# Outward shift of the neighbours and defect formation energy for a set of point defects in crystals that contain tellurium

We calculated the outward shift of the neighbours and defect formation energy of 8 point defects in crystals that contain tellurium with rVV10, using the unnamed plane-wave code. The results are collected in the table.

| crystal | crystal structure | defect | mean outward shift of neighbours (Å) | defect formation energy (eV) |
|---|---|---|---|---|
| WTeSe | P6_3mc | W-on-Te antisite, cell of 24 atoms | -0.233 | 4.4 |
| MoTe2 | P6_3/mmc | Mo vacancy, cell of 23 atoms | -0.053 | 2.2 |
| Mo2Te3Se | P3m1 | Te vacancy (site 2 of 3), cell of 23 atoms | -0.049 | 2.6 |
| ScGeSbTe4 | R3m | Te vacancy (next to 3 Sb and 3 Sc), cell of 27 atoms | -0.044 | 2.7 |
| GeBi2Sb2Te7 | P3m1 | Sb vacancy (site 2 of 2), cell of 35 atoms | -0.025 | 1.8 |
| Cr2SiGeTe6 | R3 | Cr vacancy (site 2 of 2), cell of 29 atoms | 0.094 | 1.8 |
| TaW3Te4Se4 | P3m1 | Te-on-Se antisite (site 1 of 4), cell of 36 atoms | 0.108 | 0.6 |
| Ge4Te2SeS | Pm | Ge vacancy (next to 1 Se and 2 Te), cell of 31 atoms | 0.490 | 1.1 |

There is a tendency for the defect formation energy to be lower when the outward shift of the neighbours is larger. Compare the Te vacancy in ScGeSbTe4 with the Mo vacancy in MoTe2. The outward shift of the neighbours of the Te vacancy in ScGeSbTe4 is larger (-0.044 Å against -0.053 Å), while its defect formation energy is higher (2.7 eV against 2.2 eV), contrary to the tendency. No crystal in the table exceeds the defect formation energy of the W-on-Te antisite in WTeSe, which is 4.4 eV, and none falls below that of the Te-on-Se antisite in TaW3Te4Se4, which is 0.6 eV. We treat the defects as neutral, and the energies given are for exchange of atoms with the pure elements.